Here, 9 crystals that contain titanium are listed with their band gap and electronic permittivity. Each value was computed with LDA in VASP 6.6.1. Before these calculations, all structures were relaxed with r2SCAN.

| crystal | band gap (eV) | electronic relative permittivity |
|---|---|---|
| TiO2 (rutile) | 1.77 | 8.1 |
| PbTiO3 (P4mm) | 1.68 | 6.6 |
| Sr2TiO4 (I4/mmm) | 1.92 | 5.1 |
| Sc2TiSnO7 (Cm) | 4.06 | 4.2 |
| SrCaTi2O6 (R3) | 3.53 | 4.8 |
| TiSnO3 (P4mm) | 0.88 | 6.8 |
| Ba2ZrTiO6 (Fm-3m) | 2.27 | 5.7 |
| Ti2SnPbO6 (I4mm) | 1.04 | 6.6 |
| SrTi2PbO6 (Pmm2) | 2.01 | 6.5 |

Among these crystals, the electronic permittivity is highest for TiO2, with 8.1. It is lowest for Sc2TiSnO7, with 4.2. Most crystals with a higher electronic permittivity show a smaller band gap. This does not have to hold for every pair. One exception can be seen when TiO2 is compared with Ti2SnPbO6. TiO2 has the higher electronic permittivity, 8.1 against 6.6. But its band gap is larger, 1.77 eV against 1.04 eV.